Calculated substitution energy, change in volume per atom and maximum gap near the Fermi level of point defects in crystals that contain antimony

Below are 7 point defects in crystals that contain antimony. For each, substitution energy, change in volume per atom and maximum gap near the Fermi level were calculated with rev-vdW-DF2, using VASP.

```json
[
  {"crystal": "SbI3", "crystal structure": "R-3", "defect": "Zn-doped, cell of 32 atoms", "substitution energy (eV)": 0.47, "change in volume (%)": -2.79, "max. gap near the Fermi level (eV)": 1.991},
  {"crystal": "Sb2S3", "crystal structure": "C2/m", "defect": "Mg-doped, cell of 30 atoms", "substitution energy (eV)": -1.50, "change in volume (%)": -2.77, "max. gap near the Fermi level (eV)": 0.792},
  {"crystal": "GeSb2Te4", "crystal structure": "R3m", "defect": "B-doped, cell of 28 atoms", "substitution energy (eV)": 2.30, "change in volume (%)": 0.00, "max. gap near the Fermi level (eV)": 0.412},
  {"crystal": "GeBiSbTe4", "crystal structure": "R3m", "defect": "Se-doped, cell of 28 atoms", "substitution energy (eV)": -0.21, "change in volume (%)": -0.92, "max. gap near the Fermi level (eV)": 0.366},
  {"crystal": "ScGe2SbTe5", "crystal structure": "P3m1", "defect": "Zr-doped, cell of 36 atoms", "substitution energy (eV)": 1.13, "change in volume (%)": -0.11, "max. gap near the Fermi level (eV)": 0.341},
  {"crystal": "GeSb2Se4", "crystal structure": "R3m", "defect": "Br-doped, cell of 28 atoms", "substitution energy (eV)": -0.33, "change in volume (%)": 1.84, "max. gap near the Fermi level (eV)": 0.227},
  {"crystal": "GeSb2S4", "crystal structure": "R3m", "defect": "Pb-doped, cell of 28 atoms", "substitution energy (eV)": -0.48, "change in volume (%)": -0.10, "max. gap near the Fermi level (eV)": 0.222}
]
```

Sorted by change in volume per atom, the crystals show a mostly falling maximum gap near the Fermi level. A crystal with a larger change in volume per atom usually has a smaller maximum gap near the Fermi level. Compare B-doped GeSb2Te4 and Zr-doped ScGe2SbTe5. For B-doped GeSb2Te4, the change in volume per atom is 0.00 %, for Zr-doped ScGe2SbTe5 it is -0.11 %. So the change in volume per atom of B-doped GeSb2Te4 is larger. But the maximum gap near the Fermi level of B-doped GeSb2Te4, 0.412 eV, is larger than that of Zr-doped ScGe2SbTe5, 0.341 eV.

For Zn-doped SbI3 and Mg-doped Sb2S3, the change in volume per atom is close: -2.79 % and -2.77 %. The maximum gap near the Fermi level, however, is 1.991 eV for Zn-doped SbI3 and 0.792 eV for Mg-doped Sb2S3. Br-doped GeSb2Se4 has the largest change in volume per atom in the table, 1.84 %. The smallest change in volume per atom belongs to Zn-doped SbI3, with -2.79 %.